Logged here are 13 crystals that contain oxygen with their band gaps, computed at the RPBE level using Quantum ESPRESSO. The crystal structures had been relaxed beforehand with PBEsol. No calculation was needed for the mean atomic mass, which is fixed by the formula.

| crystal | band gap (eV) | mean atomic mass (u) |
|---|---|---|
| Zn2Sn3O5 (I4/mmm) | 0.00 | 56.69 |
| Ga2AgAuO4 (P-6m2) | 0.00 | 63.54 |
| Al5CuO8 (Pmna) | 0.44 | 23.32 |
| HfTiSn2O6 (I4mm) | 1.54 | 55.98 |
| NbNO (P2_1/c) | 1.66 | 40.97 |
| Sr3HfTi2O9 (Cmmm) | 2.30 | 45.41 |
| TiSnPb2O6 (P4mm) | 2.37 | 67.70 |
| TiSnPb2O6 (R3m) | 2.68 | 67.70 |
| BaSrZr2O6 (P4/mmm) | 3.39 | 50.34 |
| Si3SnO8 (P3) | 3.62 | 27.58 |
| ZrO2 (P4_2/nmc) | 4.12 | 41.07 |
| YTaO4 (P2/c) | 4.14 | 55.64 |
| HfO2 (P2_1/c) | 4.28 | 70.16 |

Mean atomic mass hardly separates Zn2Sn3O5 from YTaO4 (56.69 u and 55.64 u), whereas band gap does so clearly (0.00 eV and 4.14 eV). In this table there is no clear relation between mean atomic mass and band gap.